**Computed density of states near the Fermi level and formation energy of selected crystals that contain lead**

For 11 crystals that contain lead, the density of states near the Fermi level and formation energy given here were calculated with PBE, using VASP 6.6.1. The mean atomic mass follows from the formula, so it is not a calculated result.

| crystal | structure | DOS within 0.2 eV of the Fermi level (states/eV per atom) | formation energy (eV/atom) | mean atomic mass (u) |
|---|---|---|---|---|
| GePb2C | Cm | 0.190 | 0.935 | 124.8 |
| NbGe2Pb2C | P3m1 | 0.519 | 0.683 | 110.8 |
| SiPb | rock salt | 0.592 | 0.543 | 117.6 |
| InPb2N | Cmcm | 0.429 | 0.410 | 135.8 |
| Si5Ge2Pb | R3m | 0.108 | 0.184 | 61.6 |
| LaNi2SnPb | I4mm | 0.814 | -0.365 | 116.4 |
| AuPbO2 | P6_3/mmc | 0.367 | -0.623 | 109.0 |
| CuHgPb2O4 | P4/mmm | 0.108 | -0.713 | 92.8 |
| SrRu2PbO6 | P4mm | 0.536 | -1.357 | 59.3 |
| BaAl2PbO6 | P4/mmm | 0.634 | -2.158 | 49.4 |
| ZrNbPb2O6 | P4mm | 0.274 | -2.233 | 69.5 |

No clear connection between the formation energy and the density of states near the Fermi level can be seen among these crystals. Averaged over the 3 crystals that contain germanium, the density of states near the Fermi level is 0.272 states/eV per atom, compared with 0.469 states/eV per atom for the rest.

Calculations of this kind do not show whether all of these crystals can be made, and some of them exist only on paper.